Calculated values of maximum zone-centre phonon frequency without LO shift, isotopically pure lattice thermal conductivity at 300 K, Poisson's ratio and shear modulus are given below for 8 crystals that contain zinc. All were obtained with PBEsol using Quantum ESPRESSO 7.5.

| crystal | structure | max. phonon at Γ, no LO shift (cm⁻¹) | lattice thermal conductivity at 300 K, single isotopes (W/(m K)) | Poisson's ratio | shear modulus (GPa) |
|---|---|---|---|---|---|
| ZnGeN2 | I-42d | 745.6 | 67.85 | 0.27 | 97.71 |
| NaZnP | P4/nmm | 296.4 | 3.45 | 0.26 | 28.94 |
| ZnSiN2 | R-3m | 724.9 | 12.65 | 0.28 | 126.86 |
| CaZnC2O6 | R-3 | 1413.8 | 3.90 | 0.33 | 40.15 |
| Sr2ZnN2 | I4/mmm | 663.1 | 6.80 | 0.28 | 37.64 |
| LiZnN | half-Heusler | 480.9 | 18.60 | 0.20 | 93.75 |
| Ba2ZnN2 | I4/mmm | 647.4 | 2.57 | 0.32 | 25.23 |
| Mg3ZnO4 | Pm-3m | 513.0 | 22.12 | 0.23 | 110.36 |

The highest shear modulus in the table is found for ZnSiN2 (126.86 GPa), the lowest for Ba2ZnN2 (25.23 GPa). Where the isotopically pure lattice thermal conductivity at 300 K is higher, the shear modulus is, as a rule, higher too. This tendency is not followed by ZnGeN2 and ZnSiN2. Although ZnGeN2 has the higher isotopically pure lattice thermal conductivity at 300 K (67.85 W/(m K) against 12.65 W/(m K)), its shear modulus is lower (97.71 GPa against 126.86 GPa).